## Values of distance to the site's neighbours and change in volume per atom calculated for point defects in crystals that contain phosphorus

Listed below are the distance to the site's neighbours and change in volume per atom of 9 point defects in crystals that contain phosphorus, as calculated with PBEsol using the unnamed code.

| crystal | crystal structure | defect | mean distance to neighbours (Å) | change in volume (%) |
|---|---|---|---|---|
| B6PN5 | P31m | 25% C | 1.61 | -2.926 |
| FePI | Pmn2_1 | Se-doped, cell of 24 atoms | 2.33 | 1.997 |
| GaIn3Sb3P | Pmm2 | Hg-doped, cell of 32 atoms | 2.76 | 0.800 |
| GaInP2 | Pmn2_1 | Hg-doped, cell of 32 atoms | 2.50 | 1.093 |
| Ga3B4P7 | I-4m2 | 16.7% Ge | 2.31 | -0.294 |
| GaP | zinc blende | Ca-doped, cell of 32 atoms | 2.67 | 2.963 |
| Ga3SbAsP | P3m1 | 11.1% Te | 2.67 | 0.531 |
| AlGa3PN3 | Cm | 16.7% Zn | 2.11 | -1.807 |
| Al2Ga4P5N | C2 | 8.33% Ge | 2.28 | 0.417 |

The changes in volume per atom and distances to the site's neighbours in the table are broadly correlated: crystals with a larger change in volume per atom mostly show a larger distance to the site's neighbours. An exception to this trend is Se-doped FePI: its change in volume per atom is larger than that of Ga3SbAsP with 11.1% Te (1.997 % vs 0.531 %), yet its distance to the site's neighbours is smaller (2.33 Å vs 2.67 Å).